**Computed band gap and maximum atomic spin moment for crystals that contain oxygen**

Each of the 11 crystals that contain oxygen in the table was calculated with AM05+U using VASP 6.6.1, and the columns give their band gap and maximum atomic spin moment. The atomic positions and cell shapes had already been relaxed with r2SCAN before the present calculations.

| crystal | band gap (eV) | max. spin moment of an atom (μB) |
|---|---|---|
| Ti3WO8 (C2/m) | 0.000 | 0.71 |
| Mg2ZnNiO4 (Pm) | 1.466 | 1.76 |
| Mg4ZnNi3O8 (P-6m2) | 1.751 | 1.76 |
| Mg4Zn3NiO8 (P3m1) | 1.819 | 1.78 |
| V3WO8 (C2/m) | 0.000 | 1.80 |
| Ti2FeNiO6 (R3) | 1.369 | 3.73 |
| Ba2NbFeO6 (P4/mmm) | 0.000 | 4.26 |
| VFeO4 (Cmcm) | 1.378 | 4.27 |
| Li3Fe3PdO8 (R-3m) | 1.260 | 4.27 |
| La3Al2FeO9 (Cmmm) | 1.503 | 4.31 |
| CaMnC2O6 (R-3) | 3.846 | 4.63 |

No clear trend links the maximum atomic spin moment to the band gap among the entries listed. The mean maximum atomic spin moment is 4.17 μB for the 5 crystals that contain iron and 2.07 μB for all other crystals in the table. The maximum atomic spin moment ranges from 0.71 μB for Ti3WO8 to 4.63 μB for CaMnC2O6. Mg4Zn3NiO8 and V3WO8 have nearly the same maximum atomic spin moment (1.78 μB and 1.80 μB), but clearly different values of band gap, 1.819 eV and 0.000 eV.

A calculation of this kind does not establish that a crystal can be made, and some of the crystals considered here exist only on paper.